We calculated band gaps for 15 crystals that contain niobium. The method was HSE06@PBE, and the program was GPAW 26.7.0. These calculations start from structures already relaxed with PBEsol. The formula of each crystal fixes its mean atomic mass. The calculations play no part in it.

```
crystal            mean atomic mass (u)  band gap (eV)
YNbSN2 (P-6m2)                     48.4            1.1
NaLi3Nb4N8 (R-3m)                  33.0            2.0
TaNbGeO6 (P4_2nm)                  49.2            2.0
Li3NbTe2S2 (Cmm2)                  54.1            2.7
KNaTaNbO6 (F-43m)                  43.2            3.7
KNbO3 (Amm2)                       36.0            3.8
Na2TaNbO6 (R3m)                    41.6            4.2
NbAsO4 (Pna2_1)                    38.6            4.5
RbNbWO6 (Imma)                     50.9            4.5
KLiNb2O6 (R3)                      32.8            4.6
NbAlO4 (P-42_1m)                   30.6            4.9
Nb2ZnCdO7 (C2)                     43.2            5.0
Li5NbO5 (C2/m)                     18.9            5.1
LiNbO3 (C2/m)                      29.6            5.6
LiNbO3 (R-3)                       29.6            5.9
```

Sorting by the mean atomic mass roughly sorts the crystals by the band gap in reverse. RbNbWO6 and NaLi3Nb4N8 go against the tendency. The mean atomic mass is higher for RbNbWO6, at 50.9 u against 33.0 u. Its band gap is still larger, at 4.5 eV against 2.0 eV.